**Results for crystals that contain scandium, band gap and effective electron mass**

For 12 crystals that contain scandium, band gap and effective electron mass were computed with BLYP, using SIESTA, and are collected below. Structures were relaxed beforehand with PBE. The mean atomic mass is not a calculated result but follows directly from the formula.

```
crystal            mean atomic mass (u)  band gap (eV)  electron mass (mₑ)
ScBO3 (R-3c)                      20.75          4.151                 1.6
NaScTi2O6 (I-42m)                 25.97          2.083                 1.3
Sc3B5N8 (C2)                      18.81          2.553                 1.1
Sc2AlGaO6 (R3)                    28.26          4.109                 0.6
ScAlBi2O6 (R3)                    58.59          2.981                 0.6
YScInN3 (P3m1)                    48.45          1.254                 0.5
ScAl2GaO6 (Cm)                    26.46          3.468                 0.4
ScAlIn2O6 (R3)                    39.76          2.465                 0.3
NaScSn2O6 (I-42m)                 40.14          1.363                 0.3
ScInN2 (P3m1)                     46.95          1.254                 0.2
ScIn2BN4 (Pm)                     42.68          1.028                 0.2
ScGaIn3N5 (R3m)                   52.92          0.449                 0.1
```

Crystals with a larger effective electron mass tend to have a larger band gap as well, though not in every case. Not every pair follows the tendency. The effective electron mass of NaScTi2O6 is larger than that of ScAl2GaO6 (1.3 mₑ versus 0.4 mₑ), while its band gap of 2.083 eV is smaller than the 3.468 eV of ScAl2GaO6. One more exception: YScInN3 has a larger effective electron mass than ScAlIn2O6 (0.5 mₑ against 0.3 mₑ), and yet its band gap of 1.254 eV is smaller than ScAlIn2O6's 2.465 eV. Mean effective electron mass: 0.3 mₑ for the 5 crystals that contain indium, 0.8 mₑ for all others. Band gaps calculated with BLYP are usually smaller than measured ones.